Effective electron mass, effective hole mass and band gap of crystals of space group C2/m

The table below lists the effective electron mass, effective hole mass and band gap of 6 crystals of space group C2/m. All values were calculated with SCAN in VASP. Before these calculations, all structures were relaxed with PBEsol.

| crystal | electron mass (mₑ) | hole mass (mₑ) | band gap (eV) |
|---|---|---|---|
| ZrTiSn2S8 | 0.24 | 0.4 | 0.41 |
| Sc5InN6 | 0.36 | 0.5 | 1.11 |
| Al2O3 | 0.39 | 3.9 | 5.38 |
| Si3GeO8 | 0.45 | 1.3 | 4.58 |
| Si3CO8 | 0.73 | 1.5 | 3.60 |
| Ba2GePbF12 | 1.35 | 3.3 | 3.87 |

The band gap ranges from 0.41 eV for ZrTiSn2S8 to 5.38 eV for Al2O3. Crystals with a larger band gap tend to have a larger effective hole mass as well. Si3GeO8 and Si3CO8 run against this tendency. Si3GeO8 has the larger band gap (4.58 eV against 3.60 eV), yet its effective hole mass is smaller (1.3 mₑ against 1.5 mₑ). A mean band gap of 4.52 eV is found for the 3 crystals that contain oxygen. The rest of the table gives a mean of 1.80 eV.